Maximum zone-centre phonon frequency without LO shift and volume per atom of crystals that contain lithium

This table covers 14 crystals that contain lithium and gives maximum zone-centre phonon frequency without LO shift and volume per atom for each. The values come from CHGNet 0.3.0 calculations run in the chgnet package.

```
crystal      structure  max. phonon at Γ, no LO shift (cm⁻¹)  volume per atom (Å³)
Li2NbSbO6          R-3                                   808                 10.98
Li2TaNbO6          R-3                                   859                 11.08
Li2MoSnO6           R3                                   684                 11.81
Li2NbBiO6          R-3                                   741                 11.83
Li2TiTeO6         Pmm2                                   756                 12.00
LiTiWO5           Amm2                                   680                 12.11
Li2TiWO6          Pmm2                                   815                 12.11
LiNb2O5           Pnma                                   636                 14.01
Li3P          P6_3/mmc                                   433                 14.88
LiAu         CsCl type                                   195                 15.40
LiPt2      cubic Laves                                   231                 17.23
Li2ZnCdP2        P-4m2                                   305                 17.45
LiCl          wurtzite                                   290                 21.57
LiGaSeS     I2_12_12_1                                   285                 22.32
```

The volume per atom ranges from 10.98 Å³ for Li2NbSbO6 to 22.32 Å³ for LiGaSeS. Volume per atom and maximum zone-centre phonon frequency without LO shift run in opposite directions, as a rule. A larger volume per atom mostly comes with a lower maximum zone-centre phonon frequency without LO shift. Li2TiWO6 breaks the tendency. With 12.11 Å³, its volume per atom is larger than the 11.81 Å³ of Li2MoSnO6. Its maximum zone-centre phonon frequency without LO shift of 815 cm⁻¹ is higher than the 684 cm⁻¹ of Li2MoSnO6. Of the crystals, 8 contain oxygen. Their mean volume per atom is 11.99 Å³, against 18.14 Å³ for the others.